# Bulk modulus and minimum optical phonon frequency of crystals that contain gallium

For 9 crystals that contain gallium, I ran PET-OMat-S calculations in UPET and collected the bulk modulus and minimum optical phonon frequency in the table below.

```
crystal            bulk modulus (GPa)  min. optical phonon at Γ (cm⁻¹)
Y2AlGaNi8 (Cmmm)                  140                            95.09
Mg3Zn3Ga4N8 (C2)                   92                            44.07
Sc3Ga2N5 (C2/m)                   194                           -52.21
TiGa2Ag (P4/mmm)                  103                           106.20
AlGa2In2Sb5 (R3m)                  42                            26.12
LuGa2Ni2 (I4/mmm)                 111                            87.43
Al2GaCo2Pt (Cmmm)                 173                           119.42
AlGaIn4N6 (P3m1)                  134                            52.54
Al2GaNi2Pt (Cmmm)                 162                            72.65
```

I could not find a consistent link between the minimum optical phonon frequency and the bulk modulus in these data. Averaged over the 3 entries that contain nitrogen, the minimum optical phonon frequency is 14.80 cm⁻¹. The remaining crystals average 84.48 cm⁻¹. The table lists imaginary phonon frequencies as negative numbers. If one appears, the structure in this form is not stable.